Listed here are 15 crystals that contain lead with their mean nearest-neighbour distance, minimum direct gap and density. The values were calculated with optB88-vdW, using VASP 6.6.1. The mean atomic mass is not a calculated result but follows directly from the formula.

| crystal | mean atomic mass (u) | mean nearest-neighbour distance (Å) | minimum direct gap (eV) | density (g/cm³) |
|---|---|---|---|---|
| Pb3Te2Se (P-3m1) | 159 | 3.1952 | 0.71 | 7.9 |
| PbSe (rock salt) | 143 | 3.1004 | 0.44 | 8.0 |
| Pb2SeS (P4/mmm) | 131 | 3.0502 | 0.36 | 7.7 |
| Pb2SeS (R-3m) | 131 | 3.0242 | 0.45 | 7.7 |
| Cs2SnPbCl6 (P4/mmm) | 80 | 3.0208 | 1.34 | 3.8 |
| HgPb2SeS2 (P-3m1) | 126 | 2.9273 | 0.72 | 8.1 |
| CdPb2SeS2 (P-3m1) | 112 | 2.9095 | 0.81 | 7.2 |
| CdPbF4 (P4/mmm) | 66 | 2.4167 | 3.60 | 7.2 |
| PbZrO3 (cubic perovskite) | 69 | 2.2578 | 2.47 | 7.9 |
| Pb2Bi2O7 (Fd-3m) | 86 | 2.2512 | 1.71 | 9.4 |
| HfPbO3 (cubic perovskite) | 87 | 2.2386 | 2.52 | 10.2 |
| SnPbO3 (cubic perovskite) | 75 | 2.2218 | 2.22 | 9.0 |
| PbTiO3 (cubic perovskite) | 61 | 2.1378 | 1.64 | 8.2 |
| GaPb2SbO6 (P4/mmm) | 70 | 2.1283 | 0.62 | 9.0 |
| PbTiO3 (P4mm) | 61 | 2.0083 | 2.38 | 7.8 |

No crystal in the table exceeds the mean nearest-neighbour distance of Pb3Te2Se, which is 3.1952 Å, and none falls below that of PbTiO3 (P4mm), which is 2.0083 Å. A higher mean atomic mass generally goes with a larger mean nearest-neighbour distance in this table, with some exceptions. Compared with CdPbF4, HfPbO3 has the higher mean atomic mass (87 u against 66 u) and yet the smaller mean nearest-neighbour distance (2.2386 Å against 2.4167 Å). Calculations of this kind do not show whether all of these crystals can be made, and some exist only on paper.